Crystals of space group C2/m and their mean nearest-neighbour distance and density

The table below lists the mean nearest-neighbour distance and density of 8 crystals of space group C2/m, calculated with PBEsol in VASP. Mean atomic masses were obtained from the formulas, not from the calculations.

```
crystal    mean nearest-neighbour distance (Å)  mean atomic mass (u)  density (g/cm³)
TiW6                                      2.71                164.42            17.45
TiNbN2                                    2.11                 42.20             7.07
HgGeO3                                    1.92                 64.24             8.77
Sc6InBiN8                                 2.22                 44.10             6.09
Te                                        3.14                127.60             6.79
TaNb2N3                                   2.19                 68.13            10.84
ZrWN2O2                                   1.94                 55.85             6.68
KCr3O8                                    1.76                 26.92             3.03
```

On the whole, the mean atomic mass follows the density, with a higher density usually accompanied by a higher mean atomic mass. Compared with ZrWN2O2, TiNbN2 has the higher density (7.07 g/cm³ against 6.68 g/cm³), but its mean atomic mass, 42.20 u, is lower than the 55.85 u of ZrWN2O2. Why is ZrWN2O2 less dense than TiNbN2 despite heavier atoms? Each atom of ZrWN2O2 takes up 13.9 Å³, against 9.9 Å³ in TiNbN2, and that accounts for the difference.